# Table of density and bulk modulus for crystals of space group C2/m that contain copper

The table lists the density and bulk modulus of 11 crystals of space group C2/m that contain copper, calculated with EAM in LAMMPS.

| crystal | density (g/cm³) | bulk modulus (GPa) |
|---|---|---|
| Ti2CuMo9 | 9.00 | 197.88 |
| CuAu7 | 18.70 | 179.26 |
| Co2Ni3Cu | 8.89 | 171.72 |
| Co2Cu | 8.85 | 155.82 |
| Al3Cu4 | 6.20 | 147.78 |
| NiCu7 | 8.88 | 146.42 |
| AlCu5 | 7.88 | 144.48 |
| Cu6Ag | 9.15 | 141.29 |
| CoCuAg2 | 9.62 | 135.92 |
| CoCu4 | 8.89 | 131.72 |
| Co2Cu4Ag | 9.00 | 120.55 |

In this table, density and bulk modulus show no clear relation. At 197.88 GPa, the bulk modulus of Ti2CuMo9 is the highest in the table. At 120.55 GPa, that of Co2Cu4Ag is the lowest. Similar density does not mean similar bulk modulus: Co2Cu and Co2Cu4Ag have 8.85 g/cm³ and 9.00 g/cm³, but 155.82 GPa and 120.55 GPa. The mean bulk modulus is 132.59 GPa among the 3 crystals that contain silver and 159.38 GPa among the rest.